For each of 6 crystals that contain silicon, we calculated the volume per atom, minimum direct gap and formation energy with vdW-DF2, using VASP, and the results are collected in the table below.

```
crystal     structure  volume per atom (Å³)  minimum direct gap (eV)  formation energy (eV/atom)
TiSiC2          P-4m2                12.369                     0.49                      −0.186
BaSiF6           R-3m                13.800                     7.19                      −3.715
Si7GeC8         F-43m                11.086                     2.00                      −0.169
Si7SnC8         F-43m                11.593                     1.90                      −0.051
Mg2Si    antifluorite                21.835                     1.82                      −0.193
Si7PbC8         F-43m                11.840                     1.91                       0.075
```

- At one end of the range is Si7PbC8, whose formation energy is highest in the table at 0.075 eV/atom, and at the other end is BaSiF6, whose formation energy is lowest, at −3.715 eV/atom.
- As a rule, though not without exceptions, the crystals whose volume per atom is larger have a lower formation energy.
- Not every pair follows this pattern. Compare Si7PbC8 and Si7GeC8: Si7PbC8 has the larger volume per atom, 11.840 Å³ to 11.086 Å³, and still its formation energy, 0.075 eV/atom, is higher than the −0.169 eV/atom of Si7GeC8.